## The formation energy, volume per atom and minimum direct gap of crystals of four elements as calculated

Using VASP 6.6.1 with rev-vdW-DF2, the formation energy, volume per atom and minimum direct gap were calculated for 12 crystals of four elements, and the table below presents them side by side.

| crystal | structure | formation energy (eV/atom) | volume per atom (Å³) | minimum direct gap (eV) |
|---|---|---|---|---|
| MgTi2GeO6 | R3 | −2.7708 | 11.06 | 2.001 |
| AlBCO | P3m1 | −1.2249 | 9.84 | 1.772 |
| Mg2CdSnO4 | Pmm2 | −1.7567 | 16.66 | 1.357 |
| W4TeSe3S4 | Pm | −0.6760 | 19.86 | 1.144 |
| Ga2InBN4 | P3m1 | −0.0646 | 10.52 | 0.940 |
| BePbSeS | P3m1 | −0.5535 | 24.26 | 0.696 |
| PdPtSe3S | P2_1 | −0.2684 | 21.71 | 0.669 |
| Sc3SbTe4Se2 | Pm | −1.0801 | 28.22 | 0.547 |
| Ge4SnTe2S3 | R3m | −0.2667 | 24.11 | 0.448 |
| WMoTe3S | Imm2 | −0.3179 | 23.62 | 0.408 |
| AlGaSbP | Pmm2 | −0.2668 | 24.83 | 0.325 |
| SnPb7Se6S2 | Pm | −0.5722 | 28.53 | 0.182 |

The volume per atom ranges from 9.84 Å³ for AlBCO up to 28.53 Å³ for SnPb7Se6S2, so these two crystals mark the smallest and the largest volume per atom in the table. A general trend links the two properties, in that a larger volume per atom usually comes with a smaller minimum direct gap. A counterexample is provided by Mg2CdSnO4, whose volume per atom of 16.66 Å³ is larger than the 10.52 Å³ of Ga2InBN4, while its minimum direct gap (1.357 eV) is nevertheless larger than the 0.940 eV of Ga2InBN4. Another case runs against the tendency too. The volume per atom of BePbSeS is larger than that of WMoTe3S, 24.26 Å³ as against 23.62 Å³, but BePbSeS shows a larger minimum direct gap, 0.696 eV as opposed to 0.408 eV.